## Summary of band gap, ionisation energy and electron affinity across films that contain indium

Below are 6 films that contain indium with their band gap, ionisation energy and electron affinity. All values were calculated with PBE in PySCF 2.15.1. Bear in mind that the structures were relaxed with a different method, PBEsol, before these runs.

| crystal | crystal structure | film | band gap (eV) | ionisation energy (eV) | electron affinity (eV) |
|---|---|---|---|---|---|
| AlInP2(11-20) | R3m | 4.0 Å | 2.090 | 5.939 | 3.85 |
| InP(110) | zinc blende | 8.3 Å | 1.347 | 5.242 | 3.89 |
| InAs(110) | zinc blende | 4.3 Å | 1.554 | 4.954 | 3.40 |
| In3As2P(100) | Imm2 | 6.4 Å | 0.477 | 4.916 | 4.44 |
| In2O3(0001) | R-3c | 4.8 Å | 1.275 | 5.646 | 4.37 |
| AlInAs2(11-20) | R3m | 6.2 Å | 0.392 | 5.032 | 4.64 |

There is a general tendency for the electron affinity to be smaller where the band gap is larger. AlInP2(11-20) has a larger band gap than InAs(110) (2.090 eV against 1.554 eV), but its electron affinity, 3.85 eV, is larger than that of InAs(110), 3.40 eV. Of all the crystals here, AlInP2(11-20) has the largest band gap (2.090 eV) and AlInAs2(11-20) the smallest (0.392 eV).